For 12 crystals that contain boron, the band gap on the k-point mesh and net spin moment per atom were calculated with PBE+U, using VASP 6.6.1, and the results are collected in the following table. Gaps under 0.1 eV are given as zero.

| crystal | structure | gap on the k-point mesh (eV) | net moment per atom (μB) |
|---|---|---|---|
| Gd2FeRh5B2 | P4/mbm | 0.00 | 1.02 |
| SrVBO5 | P3_121 | 2.33 | 0.00 |
| Eu3Ni7BC | P6_3/mmc | 0.00 | 1.76 |
| Gd2FeB4 | Ibam | 0.00 | 2.28 |
| EuGa2B2O7 | Cmcm | 1.36 | 0.58 |
| BaFeBO4 | Cccm | 3.23 | 0.00 |
| V2CdB2O7 | R-3c | 2.36 | 0.00 |
| LiMnBO3 | P-6 | 2.81 | 0.28 |
| Ga4Ni3B3O15 | P1 | 0.00 | 0.12 |
| GdBS3 | Pna2_1 | 2.35 | 0.00 |
| GdAl3BC2 | P6_3mc | 0.00 | 1.00 |
| MgVB2O6 | P-1 | 1.71 | 0.00 |

Separating out the 7 crystals that contain oxygen gives a mean band gap on the k-point mesh of 1.97 eV for this group and 0.47 eV for the others. The table shows a broad inverse tendency: where the band gap on the k-point mesh is larger, the net spin moment per atom is usually smaller. LiMnBO3 departs from this trend. Its band gap on the k-point mesh is larger than that of MgVB2O6 (2.81 eV against 1.71 eV), yet its net spin moment per atom is larger (0.28 μB against 0.00 μB).